This table holds the entropy at 298 K, density and volume per atom of 12 crystals that contain titanium. The numbers come from PBEsol calculations run in VASP. The column with mean atomic mass is not a result of the calculations. It follows directly from the formula.

```
crystal	structure	entropy at 298 K (J/(K·mol of atoms))	density (g/cm³)	volume per atom (Å³)	mean atomic mass (u)
TiRhSb	half-Heusler	30.24	8.107	18.6	91
Hf3TiNi4Sn4	P-43m	32.05	9.955	18.0	108
TiAl3	Cmmm	24.68	3.362	15.9	32
TiAl2	Cmcm	24.28	3.561	15.8	34
TiSi2	Cmcm	19.82	4.139	13.9	35
TiNiRuSi2	I-4m2	26.12	6.395	13.7	53
TiAlN2	P-4m2	15.64	3.793	11.3	26
HfTiCN	P4/mmm	17.17	9.746	10.7	63
Ti3AlN4	Pm-3m	14.53	5.148	9.1	28
ZrTi2B6	R-3m	10.11	5.155	9.0	28
TiTa2B6	R-3m	12.90	9.915	8.8	53
MgTi3B8	P6/mmm	9.54	4.098	8.6	21
```

As a rule, a higher entropy at 298 K comes with a larger volume per atom. There may be exceptions. Not all crystals follow it. TiNiRuSi2 has a higher entropy at 298 K than TiAl2, 26.12 J/(K·mol of atoms) versus 24.28 J/(K·mol of atoms). Its volume per atom, however, is smaller: 13.7 Å³ versus 15.8 Å³. 3 crystals in the table contain boron. Their mean entropy at 298 K is 10.85 J/(K·mol of atoms). For the others, the mean is 22.73 J/(K·mol of atoms).